**Calculated distance to the site's neighbours and change in volume per atom of point defects in crystals that contain lead**

For 11 point defects in crystals that contain lead I computed the distance to the site's neighbours and change in volume per atom with CHGNet 0.3.0. The calculations were carried out in the chgnet package, and the table summarizes the results.

```
crystal     crystal structure                      defect  mean distance to neighbours (Å)  change in volume (%)
CdPb4Te5                 I4/m   I-doped, cell of 40 atoms                            3.470                  0.62
SrHf2PbO6               I-42m   V-doped, cell of 40 atoms                            1.996                 -1.33
NbAlPb2O6                Pmm2                     16.7% N                            2.030                  1.14
Sn2Pb3Se4S                 Cm                    16.7% In                            2.909                 -1.04
PbTiO3                   P4mm                      10% Al                            1.833                 -0.23
SnPb4Te5                 R-3m  In-doped, cell of 30 atoms                            3.331                  0.25
Ba2TiPbO6                P4mm   V-doped, cell of 40 atoms                            1.862                  0.44
PbSe                rock salt                    12.5% Na                            3.064                 -2.80
Cs2CdPbCl6             P4/mmm   S-doped, cell of 40 atoms                            2.597                 -0.52
CdPbSe2                P6_3mc  Al-doped, cell of 32 atoms                            2.405                 -0.93
Ga2PbO4                  Ama2                    4.17% Br                            2.598                  6.27
```

Knowing the distance to the site's neighbours of a crystal here gives no clear indication of its change in volume per atom. In this set, the distance to the site's neighbours is largest for I-doped CdPb4Te5 and smallest for PbTiO3 with 10% Al, at 3.470 Å and 1.833 Å respectively. Although the distance to the site's neighbours is almost equal for S-doped Cs2CdPbCl6 (2.597 Å) and Ga2PbO4 with 4.17% Br (2.598 Å), the change in volume per atom is -0.52 % for the former and 6.27 % for the latter.